What follows is a set of 9 crystals of two elements, with the maximum zone-centre phonon frequency without LO shift, minimum direct gap and minimum optical phonon frequency of each worked out by calculation with rev-vdW-DF2 in VASP.

| crystal | max. phonon at Γ, no LO shift (cm⁻¹) | minimum direct gap (eV) | min. optical phonon at Γ (cm⁻¹) |
|---|---|---|---|
| P2O3 (Fd-3m) | 859.22 | 4.153 | 93.9 |
| SnC (P-6m2) | 704.78 | 0.912 | -185.4 |
| SiI3 (C2/m) | 482.34 | 2.459 | 21.5 |
| SbP5 (Cm) | 427.93 | 0.432 | 84.5 |
| PdCl2 (C2/m) | 318.58 | 1.007 | 52.5 |
| HfSe2 (CdI2 type) | 214.99 | 1.391 | 94.1 |
| AsI3 (R-3) | 194.57 | 1.957 | 42.6 |
| AsI3 (P6_3) | 192.67 | 1.708 | 37.8 |
| PbI2 (CdI2 type) | 110.27 | 2.123 | 60.0 |

Of all the crystals here, P2O3 has the largest minimum direct gap, at 4.153 eV, and SbP5 the smallest minimum direct gap, at 0.432 eV. The minimum optical phonon frequency and the minimum direct gap show no clear relation to each other here. With a minimum optical phonon frequency of 93.9 cm⁻¹, P2O3 nearly matches HfSe2 at 94.1 cm⁻¹, yet the two part company on minimum direct gap, with 4.153 eV and 1.391 eV. In the table of phonon frequencies, a negative value stands for an imaginary frequency, which means the structure is not stable in this form.